Listed below are the maximum gap near the Fermi level, change in volume per atom and distance to the site's neighbours of 14 oxygen-doped crystals, as calculated with PBE in Quantum ESPRESSO 7.5.

```
crystal	crystal structure	defect	max. gap near the Fermi level (eV)	change in volume (%)	mean distance to neighbours (Å)
Si3N4	I-43d	O-doped, cell of 28 atoms	3.6	0.917	1.8355
Si3Ge3N8	Pm	O-doped, cell of 28 atoms	2.1	1.882	1.8817
Ga3AlN4	Pm	O-doped, cell of 32 atoms	2.0	1.465	2.0399
Si5Ge7N16	P1	O-doped, cell of 28 atoms	1.8	1.728	1.9346
SiGe5N8	Pm	O-doped, cell of 28 atoms	1.7	1.810	1.9244
ScAl2InN4	Pm	O-doped, cell of 32 atoms	1.6	0.712	2.1237
Zr3Sn3N8	R-3m	O-doped, cell of 28 atoms	1.4	0.796	2.2577
Sc4InN5	C2/m	O-doped, cell of 30 atoms	0.8	-0.145	2.3337
ScInN2	P3m1	O-doped, +3.6% biaxial strain in the (0001) plane, cell of 36 atoms	0.8	0.768	2.2324
Sc2InN3	I4/mmm	O-doped, cell of 30 atoms	0.7	0.002	2.3507
Zr3Ge3N8	R3	O-doped, cell of 28 atoms	0.7	2.317	2.0794
AlGa4InN6	P3m1	O-doped, cell of 48 atoms	0.5	0.800	2.0370
Ca3BN3	P4/mmm	O-doped, cell of 28 atoms	0.3	0.976	1.3307
YSc4N5	C2/m	O-doped, cell of 30 atoms	0.2	-0.376	2.3207
```

The largest change in volume per atom in the table belongs to O-doped Zr3Ge3N8, at 2.317 %, and the smallest to O-doped YSc4N5, at −0.376 %. As a tendency, distance to the site's neighbours drops as change in volume per atom grows. Entries with a larger change in volume per atom generally show a smaller distance to the site's neighbours. Not every pair follows this. O-doped Zr3Ge3N8 has a larger change in volume per atom than O-doped Si3N4, 2.317 % against 0.917 %, yet its distance to the site's neighbours is larger: 2.0794 Å against 1.8355 Å.